## Calculated minimum direct gap and effective hole mass of crystals that contain sulfur

Listed here are 6 crystals that contain sulfur with their minimum direct gap and effective hole mass, each obtained from a revTPSS calculation in VASP. These results rest on structures relaxed earlier with r2SCAN+rVV10.

| crystal | structure | minimum direct gap (eV) | hole mass (mₑ) |
|---|---|---|---|
| Pb2SeS | P4/nmm | 0.319 | 0.127 |
| Ge2SeS | Pmn2_1 | 1.129 | 0.358 |
| PtSnSe2S2 | C2/m | 1.081 | 0.404 |
| ScGe2SbS5 | P3m1 | 0.854 | 0.589 |
| Sn4TeSeS2 | Pm | 0.838 | 0.657 |
| Mo4Te4Se3S | Cm | 1.024 | 1.704 |

Among these crystals, Mo4Te4Se3S has the largest effective hole mass (1.704 mₑ) and Pb2SeS the smallest (0.127 mₑ). Here, minimum direct gap seems unrelated to effective hole mass.